Listed here are the change in volume per atom and distance to the site's neighbours of 13 point defects in crystals that contain aluminium, as obtained from PBE+D4 calculations run in CP2K 2026.2.

| crystal | crystal structure | defect | change in volume (%) | mean distance to neighbours (Å) |
|---|---|---|---|---|
| InAlN2 | P3m1 | 25% Si, +1.6% biaxial strain in the (0001) plane | 12.71 | 2.466 |
| AlIn2SbP2 | P3m1 | Se-doped, cell of 24 atoms | 2.07 | 2.680 |
| Al7Cu | C2/m | Cd-doped, cell of 24 atoms | 1.98 | 2.845 |
| LiAlPI | R3m | 25% Zn | 1.38 | 2.387 |
| AlInSbP | R3m | 14.3% S | 1.14 | 2.614 |
| AlCd2AgTe4 | Pmm2 | Br-doped, cell of 32 atoms | 0.87 | 3.033 |
| CaAl2 | cubic Laves | 12.5% La | 0.68 | 3.345 |
| AlAg | WC type | 5.56% Si, −0.8% biaxial strain in the (0001) plane | 0.28 | 2.837 |
| GaAlSb2 | P3m1 | 16.7% Si | 0.09 | 2.609 |
| Al4Ga2Sb3As3 | Cm | 11.1% Se | −0.60 | 2.570 |
| Al4BSbAs4 | Cm | 12.5% Zn | −0.72 | 2.441 |
| Al2In3As5 | Cm | P-doped, cell of 30 atoms | −0.78 | 2.516 |
| AlGaInSb3 | P3m1 | S-doped, cell of 24 atoms | −1.63 | 2.531 |

The distance to the site's neighbours ranges from 2.387 Å for LiAlPI with 25% Zn to 3.345 Å for CaAl2 with 12.5% La. Knowing the change in volume per atom of a crystal in this table tells little about its distance to the site's neighbours.